# Calculated maximum zone-centre phonon frequency without LO shift, band gap and volume per atom of crystals of space group R-3

We begin with a table of 12 crystals of space group R-3 and their maximum zone-centre phonon frequency without LO shift, band gap and volume per atom. The values come from calculations with LDA, carried out in SIESTA 5.4.2.

```
crystal   max. phonon at Γ, no LO shift (cm⁻¹)  band gap (eV)  volume per atom (Å³)
AsTe3H                                     663          0.000                23.024
Zr2TiSe6                                   268          0.000                22.600
TiNb2Se6                                   314          0.000                20.561
TiW2Se6                                    332          0.000                19.688
AlGaS3                                     412          1.575                17.334
CdPbO3                                     544          0.000                13.637
CdSnO3                                     612          0.985                12.707
LiBiO3                                     544          0.873                12.060
ZnSnO3                                     625          1.425                11.177
LiTaO3                                     798          4.381                10.653
AgPO3                                      878          1.393                10.174
CdSiO3                                     788          2.697                10.111
```

The 3 crystals that contain selenium have a mean band gap of 0.000 eV, while the others average 1.481 eV. Crystals with a larger band gap tend to have a smaller volume per atom. An exception is AlGaS3. Its band gap (1.575 eV) is larger than that of LiBiO3 (0.873 eV), while its volume per atom (17.334 Å³) is larger than that of LiBiO3 (12.060 Å³).

Calculations with LDA usually give band gaps that are smaller than measured.